Here we have 6 crystals of space group P6_3/mcm that contain nitrogen. Their mean nearest-neighbour distance, lattice parameter c and formation energy were computed with MACE-MPA-0, using MACE.

| crystal | mean nearest-neighbour distance (Å) | c (Å) | formation energy (eV/atom) |
|---|---|---|---|
| W5N6 | 2.115 | 10.620 | -0.27 |
| Ba6GaN5 | 2.499 | 13.967 | -0.45 |
| Nb5N6 | 2.168 | 10.484 | -1.09 |
| Ta5N6 | 2.154 | 10.352 | -1.21 |
| Sr6GaN5 | 2.370 | 13.037 | -0.64 |
| Ca6GaN5 | 2.235 | 12.195 | -0.85 |

On the whole, the lattice parameter c follows the mean nearest-neighbour distance: a crystal with a larger mean nearest-neighbour distance usually has a larger lattice parameter c. Look at Nb5N6 and W5N6 to see that the rule is not strict: Nb5N6 has a larger mean nearest-neighbour distance (2.168 Å against 2.115 Å), but a smaller lattice parameter c (10.484 Å against 10.620 Å). Look at Ca6GaN5 2.235 Å, Sr6GaN5 2.370 Å, Ba6GaN5 2.499 Å: a single element moves down its group, and the mean nearest-neighbour distance goes up every time.